# Calculated band gaps for crystals of space group P4/mmm that contain oxygen

We ran HSE06 calculations in VASP on 17 crystals of space group P4/mmm that contain oxygen, and the table shows the resulting band gaps. Before these calculations, all structures were relaxed with PBEsol. The mean atomic mass is not a result of the calculations but follows directly from the chemical formula.

```
crystal    mean atomic mass (u)  band gap (eV)
Ca2ZrTiO6                    32           3.94
Ca2FeCuO4                    33           0.00
BaCaTi2O6                    37           3.22
Mg2ZnSnO4                    37           0.00
Sr2ScNbO6                    41           2.05
Na2TaNbO6                    42           3.24
ScNbSn2O6                    47           1.92
La2ScFeO6                    47           0.00
CaZrSeO2                     48           3.31
Sr2ScBiO6                    53           0.89
NaTaSO2                      54           2.24
HfTiSn2O6                    56           2.15
Sr2LaBiO6                    62           0.00
La2GePbO6                    65           0.00
Pb2BiAsO6                    79           0.00
HfSnPb2O6                    81           3.63
Sr2CaPbO                     88           0.36
```

If we separate out the 3 crystals that contain lanthanum, their mean band gap is 0.00 eV, against 1.93 eV for the remainder of the table. In this table the band gap and the mean atomic mass show no clear relation to each other.